**Calculated density of states near the Fermi level and work function for single layers**

In this experiment 9 single layers were calculated with LDA in PySCF 2.15.1, and their density of states near the Fermi level and work function are set out below. No relaxation was performed at this stage. The structures had already been relaxed with PBE.

```json
[
  {"crystal": "MoSnTe4", "DOS within 0.2 eV of the Fermi level (states/eV per atom)": 0.57, "work function (eV)": 5.1},
  {"crystal": "MoSnSe4", "DOS within 0.2 eV of the Fermi level (states/eV per atom)": 0.35, "work function (eV)": 5.5},
  {"crystal": "MoSnS4", "DOS within 0.2 eV of the Fermi level (states/eV per atom)": 0.40, "work function (eV)": 6.2},
  {"crystal": "ZrTeSe", "DOS within 0.2 eV of the Fermi level (states/eV per atom)": 0.22, "work function (eV)": 5.2},
  {"crystal": "HfTeSe", "DOS within 0.2 eV of the Fermi level (states/eV per atom)": 0.17, "work function (eV)": 5.0},
  {"crystal": "ReSnSe2S2", "DOS within 0.2 eV of the Fermi level (states/eV per atom)": 0.23, "work function (eV)": 5.4},
  {"crystal": "Cd4Te3Se", "DOS within 0.2 eV of the Fermi level (states/eV per atom)": 0.25, "work function (eV)": 5.0},
  {"crystal": "WS2", "DOS within 0.2 eV of the Fermi level (states/eV per atom)": 0.41, "work function (eV)": 5.0},
  {"crystal": "GeSnTe4", "DOS within 0.2 eV of the Fermi level (states/eV per atom)": 0.64, "work function (eV)": 5.3}
]
```

No clear relation between the work function and the density of states near the Fermi level appears in this table. For the 5 crystals that contain selenium, the mean density of states near the Fermi level comes to 0.24 states/eV per atom. The remaining crystals average 0.51 states/eV per atom.